## Density and mean nearest-neighbour distance of crystals that contain barium: calculated values

This table holds calculated density and mean nearest-neighbour distance for 14 crystals that contain barium. The calculations used CHGNet 0.3.0+D3(BJ) and were run in the chgnet package. Unlike the other columns, the mean atomic mass follows from the formula alone and needs no calculation.

```
crystal            structure  density (g/cm³)  mean atomic mass (u)  mean nearest-neighbour distance (Å)
BaTiO3                   R3m             5.90                    47                               2.0648
BaSrTi2O6               Amm2             5.50                    42                               2.0677
BaTiO3                  P4mm             5.91                    47                               2.0914
Ba3Ti2SnO9              Cmmm             6.37                    51                               2.1610
BaEuHfTiO6             F-43m             7.64                    61                               2.1655
Ba2TiSnO6              Fm-3m             6.55                    54                               2.1790
Ba2HfTiO6              Fm-3m             7.23                    60                               2.1871
Ba2LuRuO6              Fm-3m             7.50                    65                               2.1901
Ba2SnO4               I4/mmm             6.50                    65                               2.2426
BaSnO3      cubic perovskite             7.01                    61                               2.2528
Ba2CaWS6                I4/m             4.71                    69                               2.5511
BaCuSb              P6_3/mmc             6.38                   108                               2.9223
BaCl2               fluorite             3.55                    69                               3.1615
Ba2Si           antifluorite             4.17                   101                               3.3957
```

At the top of the mean nearest-neighbour distance range is Ba2Si with 3.3957 Å, and at the bottom is BaTiO3 (R3m) with 2.0648 Å. The mean nearest-neighbour distance and the mean atomic mass tend to move together in this set: crystals with a larger mean nearest-neighbour distance usually have a higher mean atomic mass. Against this trend, BaSnO3 has a mean atomic mass of 61 u, which is lower than the 65 u of Ba2LuRuO6, although its mean nearest-neighbour distance of 2.2528 Å is larger than the 2.1901 Å of Ba2LuRuO6.

Calculations of this kind do not show whether all of these crystals can be made, and some of them exist only on paper.